**How films that contain nitrogen compare in band gap, ionisation energy and electron affinity**

For 18 films that contain nitrogen, we calculated the band gap, ionisation energy and electron affinity. The calculations used PW91 and were carried out in SIESTA. The geometries used here were relaxed in advance with PBE.

```
crystal,crystal structure,film,band gap (eV),ionisation energy (eV),electron affinity (eV)
ScN(001),rock salt,4.5 Å,0.491,3.13,2.64
Sc3AlN4(11-20),R-3m,6.3 Å,1.146,3.55,2.40
ScAlN2(11-20),–,"9 Å, Al at the surface",0.952,3.67,2.72
YScInN3(010),Imm2,4.7 Å,1.459,3.70,2.24
Sc3Al2GaN6(11-20),–,"9 Å, Ga at the surface",0.973,3.75,2.78
Sc2GaN3(10-10),P-3m1,10.9 Å,1.038,4.08,3.04
Mg2SiSnN4(100),I-4,4.7 Å,0.728,4.28,3.55
Ti2N2O(010),Cmc2_1,12.1 Å,1.936,4.33,2.39
ScAlInN3(11-20),P3m1,6.3 Å,0.174,4.36,4.19
Nb3N5(001),Cmcm,10.3 Å,0.853,4.61,3.76
Ta3N5(001),Cmcm,20.7 Å,1.158,4.71,3.55
Al2PN(11-20),P3m1,12.2 Å,0.770,4.81,4.04
InBPN(11-20),P3m1,5.1 Å,0.416,4.95,4.53
AlGaAsN(11-20),P3m1,7.2 Å,0.543,4.96,4.42
AlBN2(11-20),P3m1,5.7 Å,2.360,5.11,2.75
GaInN2(11-20),R3m,10.2 Å,0.672,5.20,4.53
ZnSiN2(11-20),R3m,6.2 Å,1.492,5.56,4.06
AlGa5N6(10-10),P31m,14.4 Å,2.004,5.86,3.85
```

Look down the table, and a pattern appears. A larger electron affinity generally goes with a higher ionisation energy. ScAlInN3(11-20) and AlBN2(11-20) break the pattern. The electron affinity of ScAlInN3(11-20), 4.19 eV, is larger than the 2.75 eV of AlBN2(11-20). Even so, its ionisation energy is lower: 4.36 eV against 5.11 eV. The 7 crystals that contain scandium have a mean ionisation energy of 3.75 eV. The others average 4.94 eV.